### Maximum shift of a host atom, maximum gap near the Fermi level and outward shift of the neighbours in a set of point defects in crystals that contain silicon

Listed below are 6 point defects in crystals that contain silicon together with their maximum shift of a host atom, maximum gap near the Fermi level and outward shift of the neighbours, each obtained from a PBEsol calculation in Quantum ESPRESSO 7.5.

| crystal | crystal structure | defect | max. shift of a host atom (Å) | max. gap near the Fermi level (eV) | mean outward shift of neighbours (Å) |
|---|---|---|---|---|---|
| Si3Ge3N8 | R-3m | Ge-on-Si antisite (6-fold site), cell of 28 atoms | 0.07 | 1.7 | 0.1 |
| SiGeSn2O8 | Immm | Ge-on-Sn antisite, cell of 24 atoms | 0.12 | 1.2 | -0.1 |
| SiO2 | P6_322 | O vacancy (site 1 of 2), cell of 35 atoms | 0.64 | 5.3 | -0.3 |
| Si9Ge3N16 | P1 | Ge-on-Si antisite (site 4 of 9), cell of 28 atoms | 0.09 | 3.8 | 0.1 |
| ZrHfSiGeO8 | I-4m2 | O vacancy (next to 1 Ge), cell of 35 atoms | 0.42 | 3.3 | -0.4 |
| SiC | P6_3mc | C vacancy (site 1 of 3), cell of 47 atoms | 0.06 | 0.8 | 0.0 |

At 5.3 eV, the maximum gap near the Fermi level of the O vacancy in SiO2 exceeds that of every other entry, and at 0.8 eV, the maximum gap near the Fermi level of the C vacancy in SiC is below all the rest. Taken as a whole, the table suggests that a larger maximum gap near the Fermi level usually accompanies a larger maximum shift of a host atom. An exception is the Ge-on-Sn antisite in SiGeSn2O8 compared with the Ge-on-Si antisite in Si3Ge3N8: although the maximum shift of a host atom of the Ge-on-Sn antisite in SiGeSn2O8 is larger (0.12 Å against 0.07 Å), its maximum gap near the Fermi level is smaller (1.2 eV against 1.7 eV).